**Results for crystals that contain carbon: density of states near the Fermi level and Fermi velocity**

For 9 crystals that contain carbon, the density of states near the Fermi level and Fermi velocity were calculated with r2SCAN using VASP, and the results are collected in the table below. The crystal structures were relaxed beforehand with PBE. Unlike the other columns, the mean atomic mass requires no calculation, as it is fixed by the formula.

```
crystal,mean atomic mass (u),DOS within 0.2 eV of the Fermi level (states/eV per atom),mean Fermi velocity (×10⁵ m/s)
TaMoC2 (R-3m),75.23,0.43,5.876
TaNbC2 (R-3m),74.47,0.33,7.699
ZrHfCN (P3m1),73.93,0.29,5.532
TaVSiC (R3m),68.00,0.88,3.557
VWCN (R3m),65.20,0.44,4.536
TaAlSiC (R3m),62.01,0.25,6.713
TiMoC2 (R-3m),41.96,0.32,5.378
NbAlSiC (R3m),40.00,0.27,6.099
Si3C (R3m),24.07,0.17,6.596
```

Of the crystals listed, TaVSiC has the highest density of states near the Fermi level (0.88 states/eV per atom) and Si3C the lowest (0.17 states/eV per atom). Sorting the table by density of states near the Fermi level shows the Fermi velocity generally decreasing, with some exceptions. The tendency does not hold for TaNbC2 and NbAlSiC. The density of states near the Fermi level is 0.33 states/eV per atom for TaNbC2 and 0.27 states/eV per atom for NbAlSiC, while the Fermi velocity is 7.699 ×10⁵ m/s and 6.099 ×10⁵ m/s respectively, so the Fermi velocity of TaNbC2 is higher. The comparison of TaMoC2 with TiMoC2 also runs counter to the trend. With 0.43 states/eV per atom, TaMoC2 has the higher density of states near the Fermi level (the value for TiMoC2 is 0.32 states/eV per atom), but its Fermi velocity of 5.876 ×10⁵ m/s is higher than the 5.378 ×10⁵ m/s obtained for TiMoC2. The calculations cannot confirm that all of these crystals can be made. Some have so far been described only on paper.